Here are 15 crystals of space group C2/m. The columns show band gap and effective hole mass. These are calculated values. The method is LDA, and the program is CP2K 2026.2. A separate method was used for the structures. They were relaxed with PBE first. LDA tends to underestimate band gaps. Measured values are usually larger.

| crystal | band gap (eV) | hole mass (mₑ) |
|---|---|---|
| Si4Ge | 0.58 | 0.19 |
| Sc7InN8 | 0.35 | 0.37 |
| BiSbTe2S | 0.34 | 0.39 |
| Na2AgBi3S6 | 0.62 | 0.45 |
| Sc4InN5 | 0.66 | 0.51 |
| Sc4AlGaN6 | 0.53 | 0.55 |
| Sc5InN6 | 0.57 | 0.57 |
| AlGa3In2N6 | 0.37 | 0.57 |
| MgMnS2 | 0.95 | 0.59 |
| InCu7O4 | 0.54 | 1.43 |
| TiSi3O8 | 1.55 | 1.53 |
| Zn2As2O7 | 1.60 | 1.61 |
| V2Zn2O7 | 2.16 | 1.81 |
| MgTiO3 | 2.60 | 2.61 |
| Sc2Si2O7 | 4.18 | 3.16 |

Compare the band gap with the effective hole mass. Crystals with a larger band gap mostly have a larger effective hole mass too. This is a tendency, not a rule. Not every pair fits. Si4Ge has the larger band gap, 0.58 eV compared with 0.37 eV for AlGa3In2N6. Its effective hole mass, 0.19 mₑ, is smaller than the 0.57 mₑ of AlGa3In2N6. Consider the crystals that contain oxygen. There are 6 of them. On average their band gap is 2.10 eV, against 0.55 eV for the others.